**Maximum gap near the Fermi level and maximum shift of a host atom of point defects in crystals that contain oxygen**

The table below lists the maximum gap near the Fermi level and maximum shift of a host atom of 13 point defects in crystals that contain oxygen, all calculated with r2SCAN in VASP.

```
crystal    crystal structure                                      defect  max. gap near the Fermi level (eV)  max. shift of a host atom (Å)
KNbO3                   Amm2                 K vacancy, cell of 29 atoms                               2.515                           0.05
Mg3Al2O6                 R3m  Mg vacancy (site 2 of 3), cell of 43 atoms                               3.362                           0.25
Ta2O5                   Cmmm            K interstitial, cell of 29 atoms                               2.756                           0.06
MgZn3O4                 Pmm2         Zn-on-Mg antisite, cell of 32 atoms                               1.570                           0.02
MgZnO2                Pmc2_1   O vacancy (site 2 of 2), cell of 31 atoms                               2.675                           0.27
BiVO4                 I4_1/a                Bi vacancy, cell of 23 atoms                               1.478                           0.66
HfTiSi2O8                 P3   O vacancy (site 4 of 4), cell of 35 atoms                               2.957                           0.39
Ge4PbO9                   C2   O vacancy (site 5 of 5), cell of 27 atoms                               2.907                           0.27
LiIO3                   P6_3            H interstitial, cell of 31 atoms                               2.491                           0.43
GeO2                P4_2/mnm                 O vacancy, cell of 23 atoms                               1.771                           0.11
La2Sn2O7               Fd-3m  O vacancy (next to 4 La), cell of 43 atoms                               3.235                           0.02
Li6BrClO2             P4/mmm                Br vacancy, cell of 39 atoms                               2.426                           0.04
MgZn2O3                   R3  Mg vacancy (site 2 of 2), cell of 23 atoms                               1.990                           0.29
```

We see no systematic link between the maximum shift of a host atom and the maximum gap near the Fermi level among these crystals.